The table listed the distance to the site's neighbours, maximum gap near the Fermi level and change in volume per atom of 8 aluminium-doped crystals that contain nitrogen, calculated with PBEsol in VASP.

```
crystal    crystal structure                      defect  mean distance to neighbours (Å)  max. gap near the Fermi level (eV)  change in volume (%)
Si2N2O                Cmc2_1  Al-doped, cell of 30 atoms                             1.81                                4.81                   2.2
Si5GeN8                   Pm  Al-doped, cell of 28 atoms                             1.82                                3.80                   1.7
ZnSiN2                   R3m  Al-doped, cell of 28 atoms                             1.80                                1.01                   0.3
Zr3Ge3N8                  C2  Al-doped, cell of 28 atoms                             1.96                                1.56                   0.3
Si7Ge5N16                 P1  Al-doped, cell of 28 atoms                             1.86                                3.62                   0.2
GaInN2                 P-4m2  Al-doped, cell of 32 atoms                             1.92                                0.40                  -0.5
Sc2InN3               I4/mmm  Al-doped, cell of 30 atoms                             2.17                                0.60                  -1.4
Sc4InN5                 I4/m  Al-doped, cell of 40 atoms                             2.17                                0.76                  -1.7
```

Al-doped Si2N2O showed the largest maximum gap near the Fermi level in the table (4.81 eV), while the smallest maximum gap near the Fermi level, 0.40 eV, was found for Al-doped GaInN2. The crystals with the larger change in volume per atom generally also had the larger maximum gap near the Fermi level. The tendency did not hold for Al-doped GaInN2 and Al-doped Sc4InN5. With a larger change in volume per atom (-0.5 % against -1.7 %), Al-doped GaInN2 nevertheless had the smaller maximum gap near the Fermi level of the two (0.40 eV against 0.76 eV). Averaged over the 4 crystals that contain silicon, the maximum gap near the Fermi level was 3.31 eV, and over the rest 0.83 eV.